### Crystals of four elements: volume per atom, Young's modulus and bulk modulus

For 12 crystals of four elements, the table gives volume per atom, Young's modulus and bulk modulus as calculated with PET-OMat-S in UPET. Only the formula is needed for the mean atomic mass, so this column is not a calculated result.

```
crystal       structure  volume per atom (Å³)  Young's modulus (GPa)  bulk modulus (GPa)  mean atomic mass (u)
Ba2Zr2Ge3O12        R-3                12.767                    114                 106                    46
Mg6SbAs2P          Fmm2                24.938                     65                  43                    45
CdPbSeS              Cm                30.431                     17                  23                   108
MnFe2PdPt2       P4/mmm                14.261                    183                 163                   111
AlTlAsP              Cc                25.642                     78                  57                    84
Zn4CdSe2S3           Cm                22.619                     71                  60                    63
In4SbAsP2          Amm2                29.660                     65                  48                    90
TiAlCoRh           P4mm                13.462                    180                 171                    59
ZrHfSiGe         P2_1/m                18.074                    182                 130                    93
IrRu2WO8           P2/m                11.114                    257                 242                    59
Fe4Co2AgAu         Pmmm                13.254                    129                 115                    81
Al3InB2P6            Cm                18.204                    137                  92                    34
```

Looking at the volume per atom alone, the range runs from 11.114 Å³ for IrRu2WO8 to 30.431 Å³ for CdPbSeS. On the whole, the crystals with a larger volume per atom are those with a lower bulk modulus, with some exceptions. MnFe2PdPt2 runs against this: its volume per atom is larger than that of Ba2Zr2Ge3O12 (14.261 Å³ against 12.767 Å³), yet its bulk modulus, 163 GPa, is higher than the 106 GPa of Ba2Zr2Ge3O12. For the 3 crystals that contain arsenic, the mean volume per atom comes to 26.747 Å³. The other crystals give a mean of 17.132 Å³.